### Calculated change in volume per atom and distance to the site's neighbours of point defects in crystals that contain nitrogen

Calculations with PET-MAD-S 1.6 in UPET have now been completed for 10 point defects in crystals that contain nitrogen, and the table presents the resulting change in volume per atom and distance to the site's neighbours.

| crystal | crystal structure | defect | change in volume (%) | mean distance to neighbours (Å) |
|---|---|---|---|---|
| Al2PN | R3m | Si-doped, cell of 52 atoms | −0.16 | 1.79 |
| Sc3GaN4 | Pmmm | 6.25% O | 0.04 | 2.28 |
| MoN | P6_3mc | 12.5% O | 0.10 | 2.21 |
| Hf2Ti3CN4 | I4mm | 10% Zr | 0.21 | 2.25 |
| AlN | rock salt | Mg-doped, cell of 32 atoms | 0.28 | 2.10 |
| Ga3In2N5 | R3m | 20% O | 0.30 | 2.14 |
| TiNb2MoN4 | P-3m1 | 6.25% C | 0.63 | 2.16 |
| TaNbN | P3m1 | Sb-doped, cell of 27 atoms | 1.51 | 2.65 |
| NbN | NiAs type | Sb-doped, cell of 36 atoms | 2.01 | 2.36 |
| BN | I-4m2 | 12.5% Si, −2% biaxial strain in the (001) plane | 3.47 | 1.65 |

For these crystals, distance to the site's neighbours and change in volume per atom appear to vary independently of each other.